**Calculated outward shift of the neighbours, defect formation energy and maximum shift of a host atom of point defects in crystals that contain indium**

Here you will find 9 point defects in crystals that contain indium with their outward shift of the neighbours, defect formation energy and maximum shift of a host atom, each value calculated using MACE-MPA-0 as implemented in MACE.

\begin{tabular}{lrrrrr}
\hline
crystal & crystal structure & defect & mean outward shift of neighbours (Å) & defect formation energy (eV) & max. shift of a host atom (Å) \\
\hline
ScAl2InO6 & R3 & Al vacancy (site 1 of 2), cell of 39 atoms & 0.166 & 11.1 & 0.302 \\
YSc2InN4 & I-4m2 & Y vacancy, cell of 31 atoms & 0.069 & 7.5 & 0.162 \\
AlInCdO4 & R3m & Cd vacancy, cell of 27 atoms & 0.058 & 4.0 & 0.088 \\
AlGaIn2P4 & P-42m & Ga vacancy, cell of 31 atoms & -0.096 & 3.1 & 0.111 \\
GaIn2P3 & P3m1 & Ga vacancy, +0.5\% biaxial strain in the (0001) plane, cell of 23 atoms & -0.122 & 2.9 & 0.200 \\
InGaZnO4 & R3m & Zn-on-In antisite, cell of 28 atoms & -0.013 & 1.8 & 0.049 \\
InAg3 & Cu3Au type & In vacancy, cell of 31 atoms & -0.054 & 0.7 & 0.054 \\
InAg6Sn & P4/mmm & In-on-Ag antisite (next to 8 Ag and 4 In), cell of 32 atoms & 0.039 & 0.2 & 0.096 \\
Ga2In3AsP4 & R3m & As-on-P antisite (site 4 of 4), cell of 30 atoms & 0.074 & -0.1 & 0.082 \\
\hline
\end{tabular}

By and large, the defect formation energy and the maximum shift of a host atom rise together here: where the defect formation energy is higher, the maximum shift of a host atom is usually larger too. A case that breaks the pattern is the Cd vacancy in AlInCdO4. Its defect formation energy of 4.0 eV is higher than the 2.9 eV of the Ga vacancy in GaIn2P3, and yet its maximum shift of a host atom, at 0.088 Å, is smaller than the 0.200 Å of the Ga vacancy in GaIn2P3. Averaged over the 3 crystals that contain aluminium, the defect formation energy is 6.1 eV, compared with 2.2 eV for the rest. The defect formation energy spans a range from −0.1 eV for the As-on-P antisite in Ga2In3AsP4 up to 11.1 eV for the Al vacancy in ScAl2InO6, which mark the lowest and highest values in the set. For the defect energies, the defects are neutral and the reference for exchanged atoms is the pure elements.